This table holds calculated values of the bulk modulus and volume per atom for 14 crystals that contain sulfur, obtained with SevenNet-l3i5 in SevenNet.

| crystal | structure | bulk modulus (GPa) | volume per atom (Å³) |
|---|---|---|---|
| Nb2S5 | I4/mmm | 52.65 | 35.400 |
| Si2Te3S | C2 | 14.99 | 32.764 |
| SrS | rock salt | 47.72 | 27.856 |
| MgCd2Se2S | I-4m2 | 47.62 | 27.712 |
| Zn5Te2Se2S | R3m | 52.29 | 25.331 |
| ZnPb3S4 | Pm-3m | 55.41 | 24.945 |
| GaCuHg2S4 | Aem2 | 59.64 | 22.749 |
| ZrSnS4 | Pc | 51.70 | 21.203 |
| Zn4SeS3 | P3m1 | 65.07 | 21.125 |
| HfSnS4 | Pc | 57.05 | 20.860 |
| MnCdS2 | P-3m1 | 71.34 | 19.428 |
| Ta3S4 | P6_3/m | 92.03 | 19.217 |
| LiVGaS4 | Imma | 58.34 | 18.734 |
| MgCdS2O8 | Amm2 | 58.18 | 12.529 |

The volume per atom and the bulk modulus largely run against each other: a larger volume per atom usually comes with a lower bulk modulus. An exception is Nb2S5: its volume per atom of 35.400 Å³ is larger than that of MgCd2Se2S (27.712 Å³), while its bulk modulus of 52.65 GPa is higher than that of MgCd2Se2S (47.62 GPa). The volume per atom ranges from 12.529 Å³ for MgCdS2O8 to 35.400 Å³ for Nb2S5.